The surface energy and ionisation energy in this table come from r2SCAN calculations in the unnamed plane-wave code and cover 14 films that contain oxygen.

| crystal | crystal structure | film | surface energy (J/m²) | ionisation energy (eV) |
|---|---|---|---|---|
| TiSiO4(100) | Cmmm | 6.3 Å | 0.6 | 8.14 |
| PbO2(100) | Pbcn | 10.1 Å | 1.3 | 8.05 |
| NiWO4(010) | P2/c | 16.9 Å | 1.1 | 7.88 |
| In2Ge2O7(110) | C2/m | 15.7 Å | 1.0 | 7.71 |
| SnO2(110) | Pbcn | 11.0 Å | 1.5 | 7.47 |
| CdHClO(11-20) | P6_3mc | 9.1 Å | 0.5 | 7.30 |
| GaInO3(0001) | R-3 | 14.1 Å | 1.3 | 6.24 |
| ZnO(100) | P4_2/mnm | 5.5 Å | 0.7 | 5.43 |
| Y2Hf2O7(010) | C2/m | 4.7 Å | 1.4 | 5.28 |
| V2Mn2O7(010) | C2/m | 12.8 Å | 0.8 | 5.21 |
| MgZn2CdO4(010) | Amm2 | 8.0 Å | 2.3 | 5.06 |
| LaAgSO(100) | P4/nmm | 12.3 Å | 1.0 | 4.09 |
| LaInCu2O4(010) | C2/m | 9.1 Å | 0.7 | 4.00 |
| Sr3SiO(001) | Pnma | 7.0 Å | 0.6 | 2.01 |

The highest ionisation energy in the table belongs to TiSiO4(100) (8.14 eV), the lowest to Sr3SiO(001) (2.01 eV). In this set, surface energy and ionisation energy do not seem to be related in any clear way.